Computed distance to the site's neighbours, substitution energy and change in volume per atom for a set of point defects in crystals that contain antimony

Using UPET with PET-OMat-S+D3(BJ), I calculated the distance to the site's neighbours, substitution energy and change in volume per atom of 15 point defects in crystals that contain antimony, and these are the values.

```
crystal,crystal structure,defect,mean distance to neighbours (Å),substitution energy (eV),change in volume (%)
Sb2Te3,R-3m,"Be-doped, cell of 35 atoms",3.10,0.52,-1.59
CaLiSb,P4/nmm,"Se-doped, +1% biaxial strain in the (001) plane, cell of 24 atoms",3.03,-0.68,-0.53
SrHfSb2Te2,P4mm,"In-doped, cell of 24 atoms",3.02,0.41,0.79
SbBr3,R-3,"Pb-doped, cell of 32 atoms",3.01,-0.42,1.81
SbI3,R-3,"Ge-doped, −0.5% biaxial strain in the (0001) plane, cell of 32 atoms",2.98,0.21,-0.35
BiSbTe2Se,Cm,"Mg-doped, cell of 30 atoms",2.94,-1.13,-2.03
YPtSb,half-Heusler,"Pb-doped, cell of 24 atoms",2.87,1.12,0.55
Mg6BiSbAs2,Fmm2,"Se-doped, cell of 50 atoms",2.80,-0.54,0.58
BiSbSe2I2,Pmn2_1,"As-doped, cell of 24 atoms",2.76,1.12,-0.51
RuSb2,Pnnm,"Pt-doped, cell of 24 atoms",2.69,-0.36,0.84
Zn2Sn2SbAs3,C2,"Cd-doped, cell of 32 atoms",2.65,0.33,1.42
Ga3Sb2P,P3m1,"Se-doped, cell of 36 atoms",2.65,-0.18,1.48
Al3BSb2As2,Pmm2,"Ge-doped, cell of 32 atoms",2.64,-1.25,2.86
AlIn5Sb2P4,P3m1,"As-doped, cell of 36 atoms",2.59,-0.60,-1.18
K3SbSe4,R3c,"S-doped, cell of 32 atoms",2.37,-0.25,-0.52
```

The substitution energy and the distance to the site's neighbours do not appear to be related in any clear way here. The defects are neutral, and their energies refer to atoms exchanged with the pure elements.